The values in the following table are the density and volume per atom of 9 crystals that contain aluminium. I obtained them from r2SCAN calculations carried out in the unnamed code. Mean atomic masses are taken from the formula of each crystal. They are not calculated results.

<table>
<tr><th>crystal</th><th>structure</th><th>density (g/cm³)</th><th>mean atomic mass (u)</th><th>volume per atom (Å³)</th></tr>
<tr><td>AlGaIn2Se6</td><td>P-6m2</td><td>5.4</td><td>80</td><td>24.593</td></tr>
<tr><td>AlInSn4P2</td><td>P-6m2</td><td>5.9</td><td>85</td><td>24.053</td></tr>
<tr><td>TiTaAl2</td><td>C2/m</td><td>7.2</td><td>71</td><td>16.244</td></tr>
<tr><td>TaNbAl6</td><td>P4/mmm</td><td>5.8</td><td>54</td><td>15.700</td></tr>
<tr><td>Al14NiPt</td><td>Cmmm</td><td>4.3</td><td>39</td><td>15.121</td></tr>
<tr><td>AlPd3</td><td>I4/mcm</td><td>9.9</td><td>87</td><td>14.557</td></tr>
<tr><td>ScAlIn4N6</td><td>P3m1</td><td>5.9</td><td>51</td><td>14.522</td></tr>
<tr><td>KNb2AlO6</td><td>P4/mmm</td><td>4.5</td><td>35</td><td>12.797</td></tr>
<tr><td>AlGa2N3</td><td>R3</td><td>5.2</td><td>35</td><td>11.050</td></tr>
</table>

I find the highest density for AlPd3 and the lowest for Al14NiPt, at 9.9 g/cm³ and 4.3 g/cm³ respectively. On the whole, the density is higher where the mean atomic mass is higher. AlGaIn2Se6 has a higher mean atomic mass than ScAlIn4N6 (80 u against 51 u), yet its density is lower: 5.4 g/cm³ against 5.9 g/cm³. Although the atoms of AlGaIn2Se6 are heavier than those of ScAlIn4N6, each occupies 24.593 Å³ against 14.522 Å³. That is why AlGaIn2Se6 is the less dense crystal.